## Results for crystals of space group Cm: mean nearest-neighbour distance and band gap

For 12 crystals of space group Cm, the mean nearest-neighbour distance and band gap were calculated with PBE, using Quantum ESPRESSO, and are collected in the table below. Note on the mass column: these values follow from the formulas and are not calculated results.

```
crystal	mean nearest-neighbour distance (Å)	band gap (eV)	mean atomic mass (u)
Al3In2CuO8	1.90	0.00	36
Nb2VN3	2.15	0.00	46
AlInP2	2.43	1.54	51
AlIn3N4	2.04	0.30	53
AlIn5N6	2.08	0.00	57
HfW2SnO10	1.90	0.74	59
Nb6AsP5	2.54	0.00	66
In4As3P	2.63	0.00	89
W3Si4Ge2	2.63	0.00	90
GeSnTeSe	2.81	0.16	99
Cd3Te2S	2.69	0.22	104
Ta5NbW6	2.76	0.00	175
```

The mean atomic mass mostly follows the mean nearest-neighbour distance: crystals with a larger mean nearest-neighbour distance generally show a higher mean atomic mass. Compare Nb2VN3 with HfW2SnO10: the mean nearest-neighbour distance is larger for Nb2VN3 (2.15 Å) than for HfW2SnO10 (1.90 Å), while the mean atomic mass of Nb2VN3 (46 u) is lower than that of HfW2SnO10 (59 u). This is an exception to the tendency. Another case is AlInP2 against AlIn5N6. With 2.43 Å, AlInP2 has a larger mean nearest-neighbour distance than AlIn5N6, which has 2.08 Å. Even so, the mean atomic mass of AlInP2, 51 u, is lower than that of AlIn5N6, 57 u.